Calculated minimum optical phonon frequency, Poisson's ratio and bulk modulus of crystals that contain tin

The values in this table are calculated minimum optical phonon frequency, Poisson's ratio and bulk modulus for 8 crystals that contain tin, obtained with SevenNet-0 as implemented in SevenNet 0.13.0.

| crystal | min. optical phonon at Γ (cm⁻¹) | Poisson's ratio | bulk modulus (GPa) |
|---|---|---|---|
| NiAgSn2 (P-3m1) | 95.50 | 0.38 | 85.0 |
| Ba3ZrSn2O9 (Cmmm) | 77.06 | 0.25 | 142.6 |
| Mg6CdSn (P4/mmm) | 50.52 | 0.42 | 38.9 |
| HfSiSn2O8 (P2) | 129.47 | 0.32 | 198.0 |
| Sr2HfSnO6 (P4/m) | 54.70 | 0.26 | 146.2 |
| Co3Cu3Sn2 (Pmm2) | 82.67 | 0.39 | 129.1 |
| SnPb2SeS2 (Cm) | 22.72 | 0.37 | 41.8 |
| Ag2AuSn (P3m1) | 34.41 | 0.46 | 67.6 |

- Across the table, the Poisson's ratio tends to be lower in crystals whose bulk modulus is higher.
- HfSiSn2O8 departs from this pattern relative to Ba3ZrSn2O9. Its bulk modulus is higher, 198.0 GPa against 142.6 GPa, while its Poisson's ratio is higher, 0.32 against 0.25.
- The highest bulk modulus in the table belongs to HfSiSn2O8, at 198.0 GPa, and the lowest to Mg6CdSn, at 38.9 GPa.